**Computed density of states near the Fermi level, defect formation energy and maximum shift of a host atom for point defects in crystals that contain tin**

For 12 point defects in crystals that contain tin, the density of states near the Fermi level, defect formation energy and maximum shift of a host atom have been calculated with PBE, using the unnamed code. The results are collected in the table below.

```
crystal    crystal structure                                                       defect  DOS within 0.4 eV of the Fermi level (states/eV per atom)  defect formation energy (eV)  max. shift of a host atom (Å)
Cd2SnSe3               P-3m1                            Sn interstitial, cell of 25 atoms                                                      0.241                           2.6                           2.35
Ti5SnN6                 C2/m                   Ti vacancy (site 3 of 3), cell of 23 atoms                                                      0.373                           2.3                           0.18
Si2Ge3Sn3               P3m1                            Si interstitial, cell of 33 atoms                                                      0.208                           2.3                           2.50
GeSn2C                 P-4m2                            Sn interstitial, cell of 33 atoms                                                      0.236                           2.0                           1.69
Si5Sn3                   R3m                   Si vacancy (site 3 of 5), cell of 31 atoms                                                      0.089                           1.7                           0.85
SnP3                    R-3m                                  P vacancy, cell of 31 atoms                                                      0.247                           1.3                           0.77
GeSn                  P2_1/m                  Ge vacancy (next to 4 Sn), cell of 23 atoms                                                      0.260                           1.3                           1.06
Ag5SnPbO6               P312                            Pb interstitial, cell of 27 atoms                                                      0.134                           1.2                           1.64
Si3Sn                     C2                            Sn interstitial, cell of 33 atoms                                                      0.255                           0.9                           3.04
MgTiSnTe4                  –                   Sn-on-Mg antisite, sheet, cell of 28 atoms                                                      0.547                           0.6                           0.16
Ge2Sn3                  R-3m  Ge-on-Sn antisite (next to 3 Ge and 1 Sn), cell of 30 atoms                                                      0.112                           0.1                           0.16
Ge7Sn                  P-43m                             O interstitial, cell of 33 atoms                                                      0.056                          −1.4                           0.47
```

The data do not show any evident connection between the density of states near the Fermi level and the defect formation energy. Among all entries, the density of states near the Fermi level is highest for the Sn-on-Mg antisite in MgTiSnTe4, with 0.547 states/eV per atom, and lowest for the O interstitial in Ge7Sn, with 0.056 states/eV per atom.

The defects treated here are neutral. The energies correspond to atoms exchanged with the pure elements.